## Calculated Young's modulus and band gap of crystals of space group Pm that contain tin

The table lists 11 crystals of space group Pm that contain tin with their Young's modulus and band gap. All values were calculated with PBE in the unnamed plane-wave code.

```
crystal	Young's modulus (GPa)	band gap (eV)
Si7SnC8	383.0	1.51
Si2GeSnO8	335.4	2.02
SiGe2SnO8	305.8	1.44
Si3Ge2SnN8	204.6	2.37
Ni2Ru2Si2GeSn	196.1	0.00
Si2Ge3SnN8	176.8	1.96
Ge5SnN8	168.4	1.29
SiGe3Sn2N8	147.9	1.22
Si7Sn	128.7	0.00
Ge3SnTe2Se2	47.1	0.33
Ge3SnTe2S2	39.8	0.65
```

As a tendency, the band gap is larger in crystals whose Young's modulus is higher. Si7SnC8 and Si3Ge2SnN8 break the tendency. With 383.0 GPa, Si7SnC8 has a higher Young's modulus than Si3Ge2SnN8, which has 204.6 GPa. Yet the band gap of Si7SnC8, 1.51 eV, is smaller than that of Si3Ge2SnN8, 2.37 eV.